### Calculated volume per atom and density of crystals that contain tin

We calculated the volume per atom and density of 11 crystals that contain tin with r2SCAN+rVV10, using the unnamed code, and collect the results here. Only the mean atomic mass is not a calculated result. It is obtained from the chemical formula.

```
crystal,structure,volume per atom (Å³),density (g/cm³),mean atomic mass (u)
SnPS3,Pc,23.4,3.5,49.2
MgSnO2,P4mm,17.3,4.2,43.8
NbSn2S6,P-3m1,21.9,4.4,58.1
GeSnF4,P2_1,16.1,4.6,44.6
SnSe,rock salt,26.8,6.1,98.8
Sn2Te3Se,P3m1,30.4,6.4,116.5
PtSnSe4,P-3m1,23.8,7.3,104.9
HgSnPb4S6,P-3m1,24.8,7.5,111.7
Y2CoSn8,P4/mmm,23.8,7.5,107.9
InCuSn2,P4/mmm,22.3,7.8,103.9
ZrSn2Pb3O9,P-3m1,13.7,8.8,72.9
```

In this table, Sn2Te3Se has the largest volume per atom, at 30.4 Å³, and ZrSn2Pb3O9 the smallest, at 13.7 Å³. On the whole, a larger volume per atom goes with a higher mean atomic mass, but not in every case. Compare SnSe and Y2CoSn8. The volume per atom is larger for SnSe (26.8 Å³ against 23.8 Å³), but the mean atomic mass of SnSe is lower (98.8 u against 107.9 u), contrary to the trend. The volume per atom of SnPS3 (23.4 Å³) is close to that of Y2CoSn8 (23.8 Å³), yet their mean atomic mass differs clearly, at 49.2 u and 107.9 u. Crystals that contain selenium, 3 in this table, average 27.0 Å³ in volume per atom, while the others average 20.4 Å³.